Computed band gap and volume per atom of crystals of two elements

What you see in the table are the band gap and volume per atom of 7 crystals of two elements, calculated with HSE06 using the unnamed code. The mean atomic mass is not a calculated result. It follows directly from the formula.

| crystal | structure | mean atomic mass (u) | band gap (eV) | volume per atom (Å³) |
|---|---|---|---|---|
| Mg2Si | antifluorite | 25.6 | 0.57 | 21.2 |
| PbS | WC type | 119.6 | 0.53 | 26.9 |
| MgS | zinc blende | 28.2 | 4.51 | 22.7 |
| BN | zinc blende | 12.4 | 5.81 | 5.8 |
| SiS2 | R-3m | 30.7 | 2.23 | 18.4 |
| MgS | wurtzite | 28.2 | 4.54 | 22.7 |
| PbTe | zinc blende | 167.4 | 0.97 | 48.3 |

The volume per atom spans from 5.8 Å³ for BN up to 48.3 Å³ for PbTe. The mean atomic mass and the volume per atom mostly go up together here. Where the mean atomic mass is higher, the volume per atom is usually larger too. One pair that breaks the pattern is SiS2 and MgS (zinc blende). The mean atomic mass of SiS2 is 30.7 u and that of MgS (zinc blende) is 28.2 u, yet the volume per atom of SiS2, 18.4 Å³, is smaller than the 22.7 Å³ of MgS (zinc blende).